Table of mean nearest-neighbour distance, elastic constant C13 and elastic constant C33 for crystals of three elements

The data cover 14 crystals of three elements. For each one the table gives the mean nearest-neighbour distance, elastic constant C13 and elastic constant C33. We calculated them with SevenNet-0, using SevenNet.

```
crystal,structure,mean nearest-neighbour distance (Å),C13 (GPa),C33 (GPa)
MnNiO3,R-3,1.94,101.1,218.58
VGaO3,R-3,1.95,142.7,256.61
HfVO4,R-3m,2.09,207.5,350.26
Ca3MgO4,P4/mmm,2.26,63.2,202.84
Ba3Sn2O7,I4/mmm,2.27,67.0,187.97
Si5Ge2Pb,R3m,2.41,41.2,80.76
TaCo2Cu,P4/mmm,2.51,190.2,308.29
SrGdCu10,P6/mmm,2.59,74.7,165.40
CoPdPt,P3m1,2.61,77.1,279.58
Pd3GeSn2,R-3m,2.67,82.7,157.62
Ti2CuAg,P3m1,2.72,103.2,193.88
Y2Al8Co,P4/mmm,2.74,58.6,131.98
Sr4BiSb,I4mm,3.37,17.4,54.35
Ba3Na2Sr3,R3m,4.07,13.0,31.03
```

As a rule of thumb, a larger mean nearest-neighbour distance comes with a lower elastic constant C33 in this table. Some crystals do not follow it. Ti2CuAg is an exception. Its mean nearest-neighbour distance is larger than that of Si5Ge2Pb (2.72 Å against 2.41 Å). Yet its elastic constant C33 is higher: 193.88 GPa against 80.76 GPa. Ba3Na2Sr3 has the largest mean nearest-neighbour distance in the table, 4.07 Å. MnNiO3 has the smallest mean nearest-neighbour distance, 1.94 Å.